# Calculated heat capacity at 300 K, Grüneisen parameter and entropy at 298 K for crystals of space group Pm-3m

For 14 crystals of space group Pm-3m I give here the heat capacity at 300 K, Grüneisen parameter and entropy at 298 K. The values come from my own calculations with PBEsol, run in VASP 6.6.1.

| crystal | isobaric heat capacity at 300 K (J/(K·mol of atoms)) | Grüneisen parameter at 300 K | entropy at 298 K (J/(K·mol of atoms)) |
|---|---|---|---|
| Zr3TiC4 | 18.83 | 1.709 | 15.98 |
| VO | 19.20 | 1.478 | 16.21 |
| Ti3GaN4 | 19.67 | 1.933 | 17.54 |
| Lu3TlC | 23.20 | 1.316 | 38.88 |
| Mg8Si3Sn | 23.21 | 1.362 | 27.78 |
| Mg8Si3Pb | 23.29 | 1.379 | 28.73 |
| Ba3SrF8 | 23.77 | 1.700 | 30.83 |
| Mg4Se3S | 23.98 | 1.800 | 31.46 |
| Sc4Sb3P | 24.02 | 1.944 | 33.63 |
| Ca4TeS3 | 24.05 | 1.664 | 32.59 |
| La4Sb3As | 24.69 | 1.547 | 42.48 |
| Ba3PbO | 24.77 | 1.506 | 49.28 |
| K8Te3Se | 25.31 | 1.305 | 47.32 |
| KNa3Cl4 | 25.81 | 1.859 | 39.37 |

The entropy at 298 K ranges from 15.98 J/(K·mol of atoms) for Zr3TiC4 to 49.28 J/(K·mol of atoms) for Ba3PbO. Where one crystal has a higher heat capacity at 300 K than another, its entropy at 298 K is usually higher too. Ba3SrF8 has a higher heat capacity at 300 K than Lu3TlC (23.77 J/(K·mol of atoms) against 23.20 J/(K·mol of atoms)), yet its entropy at 298 K is lower: 30.83 J/(K·mol of atoms) against 38.88 J/(K·mol of atoms).